# Crystals that contain zinc compared by minimum direct gap and volume per atom

Below are 14 crystals that contain zinc. Their minimum direct gap and volume per atom were calculated using PBEsol as implemented in GPAW. Unlike the other columns, the mean atomic mass comes straight from the formula rather than from the calculations.

```
crystal     structure  mean atomic mass (u)  minimum direct gap (eV)  volume per atom (Å³)
K4ZnBi2        C222_1                  91.4                      0.5                 39.64
MgZn2CdTe4         Pm                  97.2                      1.2                 30.60
Zn2CdSe3        I-4m2                  80.0                      0.9                 24.15
Zn3CdSe4           Pm                  78.1                      0.9                 23.71
Mg2Zn2Se3S         Pm                  56.0                      1.7                 23.36
ZnGeAs2         I-42d                  72.0                      0.2                 22.44
Zn4Se3S          P3m1                  66.3                      1.3                 21.57
ZnAg2GeS4         I-4                  60.2                      0.8                 20.91
Zn2SeS          I-42d                  60.4                      1.6                 20.72
ZnP2         P4_32_12                  42.4                      1.4                 19.37
Zn3P2O8        P2_1/c                  29.7                      3.7                 12.33
CaTi2ZnO6      P4/mmm                  29.7                      1.1                 11.19
MgZnW2O8           P2                  48.8                      3.1                 10.92
ZnAl2O4        spinel                  26.2                      3.9                  9.53
```

Crystals with a higher mean atomic mass tend to have a larger volume per atom as well. The tendency does not hold for Zn4Se3S against Mg2Zn2Se3S: the mean atomic mass is higher for Zn4Se3S (66.3 u against 56.0 u), whereas its volume per atom is smaller (21.57 Å³ against 23.36 Å³). K4ZnBi2 has the largest volume per atom in the table (39.64 Å³), and ZnAl2O4 the smallest volume per atom (9.53 Å³). The 4 crystals that contain oxygen have a mean volume per atom of 10.99 Å³, against 24.65 Å³ for the rest.